**Formation energy, effective electron mass, density and effective hole mass of crystals of space group I4/mmm**

We now look at 10 crystals of space group I4/mmm. Their formation energy, effective electron mass, density and effective hole mass, as given below, come from r2SCAN calculations carried out in the unnamed plane-wave code.

\begin{tabular}{lrrrr}
\hline
crystal & formation energy (eV/atom) & electron mass (mₑ) & density (g/cm³) & hole mass (mₑ) \\
\hline
Mg8SiGe2Sn & -0.280 & 0.193 & 2.99 & 0.20 \\
YAl2GaN4 & -0.949 & 0.231 & 5.28 & 0.46 \\
CaSe2 & -1.358 & 0.359 & 3.97 & 0.62 \\
CaS2 & -1.458 & 0.588 & 2.38 & 0.78 \\
Sc4InN5 & -1.720 & 0.283 & 5.20 & 0.39 \\
YSc2AlN4 & -1.761 & 0.298 & 4.68 & 0.39 \\
Mg3In2O5F2 & -2.147 & 0.416 & 4.45 & 0.76 \\
La2Ag2Si3O10 & -2.587 & 0.678 & 6.52 & 1.96 \\
Ba4ZrHf2PbO12 & -3.208 & 0.557 & 7.78 & 1.84 \\
Sr2CaMgF8 & -4.033 & 0.586 & 3.90 & 2.28 \\
\hline
\end{tabular}

Among these crystals, La2Ag2Si3O10 has the largest effective electron mass, at 0.678 mₑ, and Mg8SiGe2Sn the smallest effective electron mass, at 0.193 mₑ. There is a general tendency for the effective hole mass to be larger in crystals whose effective electron mass is larger. An exception appears with YSc2AlN4 and YAl2GaN4. The effective hole mass of YSc2AlN4 is smaller (0.39 mₑ, against 0.46 mₑ for YAl2GaN4), even though YSc2AlN4 has the larger effective electron mass (0.298 mₑ, against 0.231 mₑ). The 3 crystals that contain nitrogen have a mean effective electron mass of 0.271 mₑ, while the others have a mean of 0.482 mₑ. CaS2 and Sr2CaMgF8 have nearly the same effective electron mass (0.588 mₑ and 0.586 mₑ), yet their values of effective hole mass differ clearly: 0.78 mₑ against 2.28 mₑ.